### Calculated net spin moment per atom, volume per atom and density of crystals of space group P4/mmm

For this report, the net spin moment per atom, volume per atom and density of 17 crystals of space group P4/mmm were calculated with LDA using VASP 6.6.1, and the results are collected in the following table.

| crystal | net moment per atom (μB) | volume per atom (Å³) | density (g/cm³) |
|---|---|---|---|
| Fe5Co3Ni2 | 1.902 | 10.572 | 9.01 |
| TiZnAu6 | 0.000 | 16.211 | 16.58 |
| Ba2NbRuO6 | 0.046 | 12.751 | 7.35 |
| Sr2CrWO6 | 0.223 | 11.586 | 7.27 |
| MgTiPt2 | 0.000 | 14.878 | 12.90 |
| BaMnSO2 | 0.000 | 14.069 | 6.05 |
| Mg2TiMnO6 | 0.297 | 10.164 | 4.04 |
| Mn5Mo3 | 0.519 | 12.185 | 9.58 |
| PtRu7 | 0.231 | 13.779 | 13.60 |
| CoCu3 | 0.382 | 10.729 | 9.66 |
| FeGe2 | 0.029 | 13.917 | 8.00 |
| Ba2TaRuO6 | 0.047 | 12.919 | 8.39 |
| Ca2TiMnO6 | 0.297 | 10.511 | 4.41 |
| In2CoNi | 0.103 | 14.293 | 10.09 |
| Mn3FeCo12 | 0.466 | 9.765 | 9.86 |
| AlCo6W | 0.079 | 10.646 | 11.00 |
| La2ScFeO6 | 0.223 | 11.687 | 6.74 |

Crystals with a larger net spin moment per atom tend to have a smaller volume per atom, although this is a general tendency and not a strict rule. Not all crystals fit this pattern, as the case of Mn5Mo3 and AlCo6W shows: the net spin moment per atom of Mn5Mo3 is larger (0.519 μB against 0.079 μB), while its volume per atom is larger (12.185 Å³ against 10.646 Å³). Among the 4 crystals that contain iron, the net spin moment per atom averages 0.655 μB, whereas the other crystals average 0.171 μB. Compared with measurements, LDA usually predicts slightly smaller volumes and hence slightly higher densities.